Calculated distance to the site's neighbours and maximum gap near the Fermi level of point defects in crystals that contain phosphorus

Listed below are the distance to the site's neighbours and maximum gap near the Fermi level of 19 point defects in crystals that contain phosphorus. All values were obtained from PBE calculations in VASP 6.6.1.

```
crystal     crystal structure                                          defect  mean distance to neighbours (Å)  max. gap near the Fermi level (eV)
B6P                      R-3m                      Si-doped, cell of 28 atoms                             2.01                                1.92
GaBP2                     R3m  25% Si, +1% biaxial strain in the (0001) plane                             2.29                                0.26
AlBP2                      Pm                       S-doped, cell of 24 atoms                             2.38                                0.30
AlGa2P3                  P3m1                      Zn-doped, cell of 24 atoms                             2.38                                1.53
GaInAsP                   R3m                                          25% Zn                             2.43                                0.33
Al2Ga3P5                  R3m                      Ge-doped, cell of 30 atoms                             2.44                                1.23
Al5As4P                  Imm2                      Ge-doped, cell of 30 atoms                             2.47                                1.09
ZnP2                   P2_1/c                                        6.25% Ag                             2.48                                0.75
Al5Sb2As2P                 Cm                       S-doped, cell of 30 atoms                             2.50                                0.78
AlGa3As3P                  Cm                                        8.33% Ge                             2.51                                0.58
MgSiP2                  I-42d                                          25% In                             2.54                                1.38
Al4AsP3                   R3m                      Se-doped, cell of 32 atoms                             2.55                                1.37
Al3AsP2                  C222                                        12.5% Se                             2.55                                1.23
AlGaSbP                   R3m                      Mg-doped, cell of 28 atoms                             2.64                                0.39
Ga3In2P5                   Cm                                        16.7% Pb                             2.71                                0.33
SrHgPBr                  Pmm2                      Sb-doped, cell of 32 atoms                             2.73                                0.65
Sr2ZnP2                  Ibam                       S-doped, cell of 30 atoms                             2.74                                0.80
Ca3PCl3                 Pm-3m                      Ge-doped, cell of 28 atoms                             2.92                                1.25
Ca2PI                    R-3m                                        14.3% Se                             3.15                                1.55
```

Ca2PI with 14.3% Se has the largest distance to the site's neighbours of all entries, 3.15 Å, while Si-doped B6P has the smallest distance to the site's neighbours, 2.01 Å. Within this table, the maximum gap near the Fermi level cannot be inferred from the distance to the site's neighbours. The two show no clear trend. Although the distance to the site's neighbours of GaInAsP with 25% Zn (2.43 Å) is close to that of Ge-doped Al2Ga3P5 (2.44 Å), their maximum gap near the Fermi level differs markedly: 0.33 eV against 1.23 eV.